# Crystals of space group P4/nmm: density of states near the Fermi level and Fermi velocity

Listed below are 6 crystals of space group P4/nmm with their density of states near the Fermi level and Fermi velocity, as obtained from WC calculations in FLEUR MaX-R8.1. The crystal structures used here had been relaxed beforehand with PBE. No calculation is required for the mean atomic mass, which is fixed by the formula.

| crystal | mean atomic mass (u) | DOS within 0.2 eV of the Fermi level (states/eV per atom) | mean Fermi velocity (×10⁵ m/s) |
|---|---|---|---|
| FeS | 44.0 | 0.93 | 2.842 |
| ZrS | 61.6 | 0.64 | 5.121 |
| FeNi | 57.3 | 0.92 | 3.035 |
| CoAg | 83.4 | 0.78 | 3.636 |
| ZrAg | 99.5 | 0.58 | 4.839 |
| AgMo | 101.9 | 0.86 | 3.857 |

Of all entries, FeS has the highest density of states near the Fermi level, at 0.93 states/eV per atom, and ZrAg the lowest, at 0.58 states/eV per atom. Crystals with a higher density of states near the Fermi level tend to have a lower Fermi velocity. An exception to this tendency is ZrS: its density of states near the Fermi level is higher than that of ZrAg (0.64 states/eV per atom against 0.58 states/eV per atom), yet its Fermi velocity is higher (5.121 ×10⁵ m/s against 4.839 ×10⁵ m/s).